Below are 9 films with (110) faces. For each, surface energy, band gap and ionisation energy were computed with r2SCAN in GPAW.

| crystal | crystal structure | film | surface energy (J/m²) | band gap (eV) | ionisation energy (eV) |
|---|---|---|---|---|---|
| HgCdTe2(110) | Pmc2_1 | 11.9 Å | 0.2 | 1.13 | 5.3 |
| Pb2TeSe(110) | P4mm | 9.5 Å | 0.2 | 0.83 | 4.7 |
| ZnTe(110) | zinc blende | 8.6 Å | 0.3 | 2.34 | 5.5 |
| SnSeS(110) | Imma | 10.6 Å | 0.3 | 0.85 | 6.0 |
| NaLiSiH6(110) | F-43m | 5.0 Å | 0.4 | 2.74 | 5.2 |
| MgSe(110) | zinc blende | 16.8 Å | 0.5 | 3.37 | 6.5 |
| BiVO4(110) | I4_1/amd | 10.3 Å | 0.5 | 2.78 | 7.9 |
| BeS(110) | zinc blende | 20.7 Å | 0.7 | 3.35 | 6.7 |
| Al2InN3(110) | Cmc2_1 | 14.7 Å | 2.1 | 2.10 | 5.5 |

Band gap and surface energy go together, as a rule. A larger band gap mostly comes with a higher surface energy. MgSe(110) breaks the tendency. With 3.37 eV, its band gap is larger than the 2.10 eV of Al2InN3(110). Its surface energy of 0.5 J/m² is lower than the 2.1 J/m² of Al2InN3(110). At the top for band gap stands MgSe(110), with 3.37 eV. At the bottom stands Pb2TeSe(110), with 0.83 eV. Split the table. The 3 crystals that contain tellurium average 1.43 eV in band gap, the remaining ones 2.53 eV.